### Results for films with (100) faces: mean nearest-neighbour distance, ionisation energy and band gap

The table below gives the mean nearest-neighbour distance, ionisation energy and band gap of 18 films with (100) faces, as calculated with PBE in GPAW 26.7.0.

| crystal | crystal structure | film | mean nearest-neighbour distance (Å) | ionisation energy (eV) | band gap (eV) |
|---|---|---|---|---|---|
| AlGa4As5(100) | I-4 | 9.1 Å | 2.52 | 4.512 | 0.917 |
| Ga3Sb2As(100) | Imm2 | 6.4 Å | 2.56 | 4.746 | 0.211 |
| HfSiSe(100) | P4/nmm | 7.1 Å | 2.61 | 4.899 | 0.230 |
| Ga5Sb4As(100) | Imm2 | 4.3 Å | 2.57 | 4.925 | 1.030 |
| In2AsN(100) | Pmn2_1 | 3.9 Å | 2.20 | 5.093 | 1.457 |
| Al2GaSbAs2(100) | I-4m2 | 4.2 Å | 2.47 | 5.095 | 1.194 |
| Te5Se(100) | C2 | 11.7 Å | 2.73 | 5.116 | 0.552 |
| In5AsP4(100) | Imm2 | 6.4 Å | 2.57 | 5.151 | 0.672 |
| GeSe2(100) | Fdd2 | 12.7 Å | 2.37 | 5.424 | 1.165 |
| Al2AsP(100) | P-4m2 | 17.9 Å | 2.41 | 5.441 | 1.003 |
| ZnCd2Se3(100) | I-4m2 | 4.3 Å | 2.51 | 5.695 | 1.920 |
| SrI2(100) | Pnma | 18.9 Å | 3.35 | 6.276 | 3.855 |
| ZrGeO4(100) | I-4m2 | 5.8 Å | 1.88 | 6.370 | 2.489 |
| SrBr2(100) | Pnma | 17.3 Å | 3.11 | 6.775 | 4.432 |
| SiGeN2O(100) | P2_1 | 19.3 Å | 1.71 | 6.787 | 2.856 |
| BaBrCl(100) | P4/nmm | 7.4 Å | 3.10 | 7.093 | 4.720 |
| HfO2(100) | P4_2/mnm | 9.7 Å | 2.02 | 7.710 | 4.130 |
| SiO2(100) | – | 8 Å, O at the surface | 1.64 | 7.987 | 5.496 |

Where the band gap is larger, the ionisation energy is mostly higher too. Against this tendency, In2AsN(100) has a larger band gap than Al2AsP(100) (1.457 eV against 1.003 eV) and still a lower ionisation energy (5.093 eV against 5.441 eV).

The highest ionisation energy in the table is found for SiO2(100) (7.987 eV), and the lowest for AlGa4As5(100) (4.512 eV). The mean ionisation energy is 7.213 eV among the 4 crystals that contain oxygen and 5.446 eV among the others.